## Maximum atomic spin moment and density of states near the Fermi level of oxygen vacancies in crystals that contain oxygen

Table entries give the maximum atomic spin moment and density of states near the Fermi level for 11 oxygen vacancies in crystals that contain oxygen. These values come from PBEsol calculations carried out in the unnamed code.

| crystal | crystal structure | defect | max. spin moment of an atom (μB) | DOS within 0.4 eV of the Fermi level (states/eV per atom) |
|---|---|---|---|---|
| VPbO3 | P4mm | O vacancy (2-fold site), cell of 29 atoms | 0.739 | 0.4 |
| TiNbRu2O8 | Cmmm | O vacancy (next to 1 Nb, 1 Ru and 1 Ti), cell of 23 atoms | 1.019 | 0.5 |
| Nb2VWO8 | Cmm2 | O vacancy (site 4 of 4), cell of 23 atoms | 1.269 | 0.4 |
| RuBi6O12 | R-3 | O vacancy (next to 2 Bi), cell of 37 atoms | 1.498 | 0.2 |
| LiNiP2O7 | C2 | O vacancy (site 2 of 4), cell of 32 atoms | 1.668 | 0.4 |
| MnCrO4 | Cmmm | O vacancy (next to 1 Cr and 2 Mn), cell of 23 atoms | 2.275 | 0.4 |
| CrAg2O2 | P-3m1 | O vacancy, cell of 34 atoms | 2.295 | 0.4 |
| Mg6ZnCrO8 | P4/mmm | O vacancy (next to 2 Cr and 4 Mg), cell of 31 atoms | 2.994 | 0.1 |
| CaMn2Si4O12 | C2 | O vacancy (site 2 of 6), cell of 37 atoms | 3.142 | 0.1 |
| Ba2NbFeO6 | P4/mmm | O vacancy (next to 2 Nb), cell of 29 atoms | 3.153 | 0.3 |
| Mg3MnZn2O6 | P3m1 | O vacancy (site 4 of 6), cell of 35 atoms | 3.816 | 0.0 |

A larger maximum atomic spin moment usually goes together with a lower density of states near the Fermi level in this table. The O vacancy in CrAg2O2 and the O vacancy in RuBi6O12 run against this tendency. The O vacancy in CrAg2O2 has the larger maximum atomic spin moment (2.295 μB against 1.498 μB), yet its density of states near the Fermi level is higher (0.4 states/eV per atom against 0.2 states/eV per atom). The O vacancy in Ba2NbFeO6 and the O vacancy in Mg6ZnCrO8 likewise do not follow the tendency. With 3.153 μB, the O vacancy in Ba2NbFeO6 has a larger maximum atomic spin moment than the O vacancy in Mg6ZnCrO8, which reaches 2.994 μB. The density of states near the Fermi level of the O vacancy in Ba2NbFeO6 is nonetheless higher, at 0.3 states/eV per atom against 0.1 states/eV per atom. The maximum atomic spin moment ranges from 0.739 μB for the O vacancy in VPbO3 to 3.816 μB for the O vacancy in Mg3MnZn2O6. Averaged over the 3 crystals that contain manganese, the maximum atomic spin moment is 3.078 μB. The remaining crystals average 1.829 μB.